Table of ionisation energy and minimum direct gap for films with (100) faces that contain antimony

For 11 films with (100) faces that contain antimony, the ionisation energy and minimum direct gap were calculated with r2SCAN, using GPAW, and the results are collected in the table.

```
crystal          crystal structure    film  ionisation energy (eV)  minimum direct gap (eV)
KCdSb(100)                  P4/nmm  19.2 Å                    3.35                     0.53
BaCdSbF(100)                P4/nmm   4.6 Å                    3.66                     0.96
Ga2InSb3(100)                I-4m2   8.8 Å                    4.71                     0.74
AlGa4Sb5(100)                 Imm2   6.6 Å                    4.90                     0.49
AlGa2Sb2As(100)               Imm2   8.6 Å                    4.91                     0.77
Ga2InSbAs2(100)               Imm2   8.4 Å                    4.97                     1.30
GaIn2Sb3(100)                 Imm2   4.5 Å                    5.02                     1.58
AlGa2Sb3(100)                 Imm2   4.3 Å                    5.17                     1.64
B3Sb2As(100)                  Imm2   3.6 Å                    5.23                     1.55
NaSbO3(100)                   Pnma   5.5 Å                    6.37                     1.90
MgSb2O6(100)              P4_2/mnm   9.5 Å                    8.59                     2.39
```

The minimum direct gap spans from 0.49 eV for AlGa4Sb5(100) to 2.39 eV for MgSb2O6(100). In most pairs of crystals, the one with the larger minimum direct gap also has the higher ionisation energy. Compare BaCdSbF(100) with AlGa4Sb5(100): although BaCdSbF(100) has the larger minimum direct gap, 0.96 eV as opposed to 0.49 eV, its ionisation energy (3.66 eV) is lower than that of AlGa4Sb5(100) (4.90 eV).